# Maximum zone-centre phonon frequency without LO shift and volume per atom for a set of crystals that contain beryllium

We calculated the maximum zone-centre phonon frequency without LO shift and volume per atom of 8 crystals that contain beryllium with MACE-MPA-0+D3(BJ). The runs were done in MACE. The table shows the results. The calculations do not give the mean atomic mass. The formula does. Whether all of these crystals can be made is not settled by these calculations. Some are only on paper.

| crystal | max. phonon at Γ, no LO shift (cm⁻¹) | volume per atom (Å³) | mean atomic mass (u) |
|---|---|---|---|
| BeSe (zinc blende) | 478.1 | 17.17 | 43.99 |
| BeCd2HgSe4 (Pmm2) | 473.7 | 25.33 | 93.79 |
| BeCdSeS (P3m1) | 540.0 | 20.98 | 58.11 |
| Mg3Zn2Be3S8 (C2/m) | 678.6 | 16.37 | 30.45 |
| BeBr2 (Ibam) | 603.5 | 26.84 | 56.27 |
| Zn3Be2Se2S3 (R3m) | 549.9 | 18.57 | 46.83 |
| BeCd2HgTe4 (Pmm2) | 452.5 | 31.51 | 118.10 |
| BeSnAs2 (R3m) | 424.7 | 22.12 | 69.39 |

The mean atomic mass and the volume per atom tend to rise together. A higher mean atomic mass mostly goes with a larger volume per atom. One exception is BeSnAs2. It has a higher mean atomic mass than BeBr2 (69.39 u against 56.27 u), but a smaller volume per atom (22.12 Å³ against 26.84 Å³).

The largest value of the volume per atom is 31.51 Å³, for BeCd2HgTe4. The smallest is 16.37 Å³, for Mg3Zn2Be3S8. Among the crystals, 3 contain sulfur. On average, their volume per atom is 18.64 Å³. The remaining crystals average 24.59 Å³.